Data set of crystals of three elements: longitudinal speed of sound and elastic constant C13

The table below gives longitudinal speed of sound and elastic constant C13 for 7 crystals of three elements, calculated with AM05 using VASP 6.6.1.

```
crystal   structure  longitudinal speed of sound (km/s)  C13 (GPa)
AlGa2Sb3      I-4m2                               4.250         36
LiAgF2         P3m1                               3.661         40
Al3SbAs2      I-4m2                               5.329         47
Cd2SeS        P-4m2                               3.851         47
AlGa2As3      I-4m2                               5.133         49
HfNbC2       P4/mmm                               7.360        108
HfGeO4        I-4m2                               6.197        142
```

Across the table, a higher elastic constant C13 tends to go with a higher longitudinal speed of sound. LiAgF2 and AlGa2Sb3 go against this tendency. LiAgF2 has the higher elastic constant C13 of the two (40 GPa against 36 GPa), yet its longitudinal speed of sound (3.661 km/s) is lower than that of AlGa2Sb3 (4.250 km/s).